Each row gives the band gap, ionisation energy and electron affinity of one of 13 single layers, as calculated with r2SCAN+rVV10 in VASP 6.6.1. The crystal structures were relaxed beforehand with r2SCAN+D3(BJ).

| crystal | band gap (eV) | ionisation energy (eV) | electron affinity (eV) |
|---|---|---|---|
| TiCl3 | 0.564 | 5.67 | 5.10 |
| La2GeBr2 | 0.646 | 4.90 | 4.25 |
| As | 1.015 | 4.89 | 3.88 |
| Tl2O | 1.195 | 5.05 | 3.86 |
| Bi2S3 | 1.415 | 6.65 | 5.23 |
| Pt2SnS6 | 1.711 | 6.43 | 4.72 |
| Cu2WS4 | 1.775 | 5.87 | 4.09 |
| MoS2 | 1.781 | 6.14 | 4.36 |
| WS2 | 1.969 | 5.92 | 3.95 |
| GaSe | 2.547 | 6.08 | 3.53 |
| SnO | 3.376 | 5.82 | 2.45 |
| SbPO4 | 4.998 | 6.98 | 1.99 |
| AlHO2 | 4.999 | 5.94 | 0.94 |

The tendency is clear but not strict: a larger band gap usually means a smaller electron affinity. The tendency fails for MoS2 and As. Although MoS2 has the larger band gap (1.781 eV against 1.015 eV), its electron affinity is larger (4.36 eV against 3.88 eV). One more exception: for Bi2S3 the band gap is larger than for La2GeBr2, 1.415 eV compared with 0.646 eV, but the electron affinity is larger, 5.23 eV compared with 4.25 eV. Band gap ranges from 0.564 eV for TiCl3 to 4.999 eV for AlHO2. For the 4 crystals that contain oxygen, the mean band gap is 3.642 eV, against 1.491 eV for the others.